We have now completed PBEsol calculations in the unnamed plane-wave code for 8 germanium-doped crystals, and the table below gives the resulting maximum gap near the Fermi level and distance to the site's neighbours for each of them.

```
crystal     crystal structure                      defect  max. gap near the Fermi level (eV)  mean distance to neighbours (Å)
TiSiN2O                    Cc  Ge-doped, cell of 30 atoms                               2.532                            1.814
ScAlGa2O6                  R3  Ge-doped, cell of 40 atoms                               3.300                            2.015
Al2SbP                  P-4m2  Ge-doped, cell of 32 atoms                               0.322                            2.440
Sc2Al2InN5                R3m  Ge-doped, cell of 40 atoms                               0.703                            2.124
CdSnP2                  I-42d  Ge-doped, cell of 40 atoms                               0.393                            2.354
Al5GaAs6                 Pmm2  Ge-doped, cell of 48 atoms                               1.079                            2.434
MgSe                rock salt  Ge-doped, cell of 54 atoms                               0.434                            2.763
Bi2SeO2                I4/mmm  Ge-doped, cell of 25 atoms                               0.309                            2.732
```

The largest maximum gap near the Fermi level in the table belongs to Ge-doped ScAlGa2O6 (3.300 eV), and the smallest to Ge-doped Bi2SeO2 (0.309 eV). There is a general tendency for the distance to the site's neighbours to be smaller where the maximum gap near the Fermi level is larger, even if not every crystal follows it. This tendency does not hold everywhere. Ge-doped MgSe has a larger maximum gap near the Fermi level than Ge-doped Al2SbP (0.434 eV against 0.322 eV), yet its distance to the site's neighbours of 2.763 Å is larger than the 2.440 Å of Ge-doped Al2SbP.